**Outward shift of the neighbours, gap between filled and empty levels and maximum shift of a host atom for a set of point defects in crystals that contain caesium**

For 13 point defects in crystals that contain caesium, the outward shift of the neighbours, gap between filled and empty levels and maximum shift of a host atom were calculated with r2SCAN, using VASP, and are given in the following table.

\begin{tabular}{lrrrrr}
\hline
crystal & crystal structure & defect & mean outward shift of neighbours (Å) & gap between filled and empty levels (eV) & max. shift of a host atom (Å) \\
\hline
CsP2H5O8 & P-1 & O vacancy (site 8 of 8), cell of 31 atoms & -0.66 & 6.7 & 0.73 \\
Cs2TeCl6 & Fm-3m & Cl vacancy, cell of 35 atoms & -0.24 & 1.0 & 0.24 \\
CsRbICl & P4mm & Cl-on-I antisite, cell of 32 atoms & -0.23 & 4.6 & 0.42 \\
CsSrCl3 & Cmcm & Cl vacancy (4-fold site), cell of 29 atoms & -0.09 & 0.9 & 0.12 \\
CsCaBr3 & P6\_3/mmc & Br vacancy, cell of 29 atoms & -0.09 & 0.9 & 0.30 \\
Cs3P2Cl9 & P-3m1 & Cs vacancy (site 2 of 2), cell of 27 atoms & -0.05 & 0.0 & 0.17 \\
CsK3IBr3 & Pm-3m & Cs vacancy, cell of 31 atoms & -0.03 & 0.0 & 0.07 \\
Cs2PtI6 & Fm-3m & I vacancy, cell of 35 atoms & 0.08 & 0.4 & 0.20 \\
CsRbTeSe4 & Cm & Te-on-Se antisite (site 2 of 2), cell of 28 atoms & 0.09 & 1.2 & 0.13 \\
Cs2BrCl & P4/mmm & Cs vacancy, cell of 31 atoms & 0.12 & 0.0 & 0.24 \\
Cs2SnI5Br & I4mm & I-on-Sn antisite, cell of 36 atoms & 0.15 & 0.0 & 0.21 \\
CsF & rock salt & Cs vacancy, cell of 31 atoms & 0.18 & 0.0 & 0.18 \\
Cs2SnI6 & Fm-3m & I vacancy, cell of 35 atoms & 0.27 & 0.0 & 0.27 \\
\hline
\end{tabular}

A larger outward shift of the neighbours goes, as a rule, with a smaller gap between filled and empty levels. The tendency does not hold for the Te-on-Se antisite in CsRbTeSe4 and the Cs vacancy in Cs3P2Cl9. With an outward shift of the neighbours of 0.09 Å, the Te-on-Se antisite in CsRbTeSe4 exceeds the Cs vacancy in Cs3P2Cl9 (−0.05 Å), but the gap between filled and empty levels of the Te-on-Se antisite in CsRbTeSe4, 1.2 eV, is larger than that of the Cs vacancy in Cs3P2Cl9, 0.0 eV.